### Computed elastic constant C11 and transverse speed of sound for crystals of space group I-4m2

Using SevenNet-l3i5 in SevenNet 0.13.0, we calculated the elastic constant C11 and transverse speed of sound of 7 crystals of space group I-4m2, and the results are collected in the table below.

```
crystal,C11 (GPa),transverse speed of sound (km/s)
Zn5Te4Se,80.47,1.93
AlCuRu2,228.30,1.94
Zr2TiSiO8,327.80,3.83
ZrNbSi2O8,339.41,4.27
WMoC,496.83,2.46
Si9Sn,139.10,3.78
CdHg4Te5,53.68,1.31
```

Where the transverse speed of sound is higher, the elastic constant C11 is usually higher as well. One pair that breaks the pattern is Zr2TiSiO8 and WMoC. Although Zr2TiSiO8 has a higher transverse speed of sound (3.83 km/s, compared with 2.46 km/s for WMoC), its elastic constant C11 is lower (327.80 GPa, compared with 496.83 GPa). Those 3 crystals that contain silicon come out at 3.96 km/s for the mean transverse speed of sound, and the remaining crystals at 1.91 km/s.